The values in the table are computed ones: the shear modulus and minimum direct gap of 7 crystals of space group R3m that contain sulfur, from PBEsol runs in VASP.

| crystal | shear modulus (GPa) | minimum direct gap (eV) |
|---|---|---|
| Li3SbTe3S | 4 | 0.289 |
| MgCd3Se3S | 16 | 0.832 |
| KNbS3 | 19 | 1.391 |
| CdSnSeS | 25 | 1.201 |
| Zn3CdSe2S2 | 26 | 1.207 |
| Zn4CdS5 | 29 | 1.531 |
| Zn5TeSeS3 | 30 | 0.205 |

Sorted from the largest minimum direct gap to the smallest minimum direct gap, the list starts with Zn4CdS5 at 1.531 eV and ends with Zn5TeSeS3 at 0.205 eV. Taken side by side, the minimum direct gap and the shear modulus of these crystals scatter without a clear pattern. For the 4 crystals that contain cadmium, the minimum direct gap averages 1.193 eV, compared with 0.628 eV for all the others.